For 9 crystals of space group Pm-3m, minimum direct gap and volume per atom were computed with GPAW 26.7.0 at the r2SCAN level and are collected below. Mean atomic masses follow directly from the chemical formulae and were not computed.

| crystal | minimum direct gap (eV) | volume per atom (Å³) | mean atomic mass (u) |
|---|---|---|---|
| Ca3AsI3 | 1.676 | 34.6 | 82 |
| Ca3AsBr3 | 2.034 | 29.8 | 62 |
| K3IO | 1.615 | 29.7 | 52 |
| Ca3AsCl3 | 2.202 | 27.2 | 43 |
| Ca3AsF3 | 2.727 | 22.1 | 36 |
| Ca3ZnO4 | 1.793 | 12.9 | 31 |
| Mg3ZnO4 | 4.282 | 9.4 | 25 |
| ScAl3N4 | 2.610 | 9.2 | 23 |
| Li3ClO | 5.561 | 11.7 | 14 |

The largest minimum direct gap in the table belongs to Li3ClO (5.561 eV), the smallest to K3IO (1.615 eV). In general, minimum direct gap falls as mean atomic mass rises in this set.

For Ca3AsCl3 and Ca3ZnO4, the trend is reversed: 43 u against 31 u in mean atomic mass, but 2.202 eV against 1.793 eV in minimum direct gap, so the minimum direct gap of Ca3AsCl3 is larger. Crystals that contain calcium (5 in total) have a mean minimum direct gap of 2.086 eV, against 3.517 eV for the others.